## Calculated bulk modulus, Young's modulus, elastic constant C13 and volume per atom of crystals that contain cadmium

Here is what I got for 13 crystals that contain cadmium. The table lists their bulk modulus, Young's modulus, elastic constant C13 and volume per atom, all calculated with PET-OMat-S in UPET 0.3.1.

| crystal | bulk modulus (GPa) | Young's modulus (GPa) | C13 (GPa) | volume per atom (Å³) |
|---|---|---|---|---|
| CrCd2FePt2 (R3m) | 91.42 | 21.11 | 96.7 | 20.6 |
| MgZn3Cd2O6 (P3m1) | 108.48 | 91.53 | 82.8 | 13.8 |
| Be2Cd3TeS4 (I-4m2) | 60.55 | 46.61 | 51.2 | 22.5 |
| MgCdS2 (P3m1) | 54.22 | 49.04 | 38.4 | 24.6 |
| MgCdHgS3 (P3m1) | 52.74 | 46.37 | 36.1 | 25.4 |
| Cd5Hg2S7 (R3m) | 52.17 | 47.58 | 34.9 | 26.4 |
| MgCd2Te3 (I-4m2) | 34.71 | 33.67 | 29.5 | 35.7 |
| LaCdGe (P-6m2) | 56.57 | 90.53 | 28.6 | 26.1 |
| HgCdSe2 (P3m1) | 42.18 | 39.76 | 27.5 | 30.4 |
| BaCd2Sb2 (P-3m1) | 34.68 | 38.54 | 24.1 | 33.7 |
| SrCdGe (P-6m2) | 39.07 | 55.65 | 23.3 | 28.3 |
| Be4CdTeS4 (R3m) | 57.99 | 74.32 | 12.5 | 18.0 |
| K4CdP2 (R-3m) | 15.97 | 20.21 | 8.6 | 36.8 |

Of all the entries, CrCd2FePt2 comes out with the highest elastic constant C13 (96.7 GPa), while the lowest elastic constant C13 belongs to K4CdP2 (8.6 GPa). I see a tendency for a higher elastic constant C13 to come with a higher bulk modulus, with a few entries that don't follow it. It doesn't hold for every pair. For MgCd2Te3 I get an elastic constant C13 of 29.5 GPa and a bulk modulus of 34.71 GPa, for Be4CdTeS4 an elastic constant C13 of 12.5 GPa and a bulk modulus of 57.99 GPa, so MgCd2Te3 has the higher elastic constant C13 but its bulk modulus is lower.